# Computed Poisson's ratio and minimum optical phonon frequency of crystals of space group P-6m2

Each row is one of 11 crystals of space group P-6m2. The columns give the Poisson's ratio and minimum optical phonon frequency. These are calculated values, obtained with PET-MAD-S 1.6 in UPET 0.3.1.

```json
[
  {"crystal": "HfNbN2", "Poisson's ratio": 0.1964, "min. optical phonon at Γ (cm⁻¹)": 156.22},
  {"crystal": "HfNb2VN4", "Poisson's ratio": 0.2204, "min. optical phonon at Γ (cm⁻¹)": 120.99},
  {"crystal": "SrMgSi", "Poisson's ratio": 0.2190, "min. optical phonon at Γ (cm⁻¹)": 117.52},
  {"crystal": "Zr2HfNbN4", "Poisson's ratio": 0.2053, "min. optical phonon at Γ (cm⁻¹)": 105.67},
  {"crystal": "Ta2NbCN2", "Poisson's ratio": 0.2285, "min. optical phonon at Γ (cm⁻¹)": 100.58},
  {"crystal": "TiAlWC", "Poisson's ratio": 0.2133, "min. optical phonon at Γ (cm⁻¹)": 65.82},
  {"crystal": "KSr2AsBr2", "Poisson's ratio": 0.2682, "min. optical phonon at Γ (cm⁻¹)": 51.86},
  {"crystal": "ScZn2Te3F", "Poisson's ratio": 0.3914, "min. optical phonon at Γ (cm⁻¹)": 42.14},
  {"crystal": "BaPtPb", "Poisson's ratio": 0.3873, "min. optical phonon at Γ (cm⁻¹)": 37.79},
  {"crystal": "TaNbRuC", "Poisson's ratio": 0.3522, "min. optical phonon at Γ (cm⁻¹)": 34.62},
  {"crystal": "Ba2Na2CS", "Poisson's ratio": 0.3232, "min. optical phonon at Γ (cm⁻¹)": -65.13}
]
```

The highest Poisson's ratio belongs to ScZn2Te3F (0.3914). The lowest Poisson's ratio belongs to HfNbN2 (0.1964). Crystals with a higher minimum optical phonon frequency mostly have a lower Poisson's ratio. There are exceptions.

One exception is ScZn2Te3F. It has a higher minimum optical phonon frequency than Ba2Na2CS (42.14 cm⁻¹ against −65.13 cm⁻¹), but its Poisson's ratio is higher (0.3914 against 0.3232). HfNb2VN4 and Zr2HfNbN4 also break the trend. Minimum optical phonon frequency: 120.99 cm⁻¹ for HfNb2VN4, 105.67 cm⁻¹ for Zr2HfNbN4. Poisson's ratio: 0.2204 for HfNb2VN4, 0.2053 for Zr2HfNbN4. So HfNb2VN4 has the higher minimum optical phonon frequency but the higher Poisson's ratio. The 4 crystals that contain nitrogen have a mean Poisson's ratio of 0.2127. The others have a mean of 0.3078.

The table lists phonon frequencies. Imaginary frequencies are written as negative numbers. Where one appears, the structure is not stable in this form.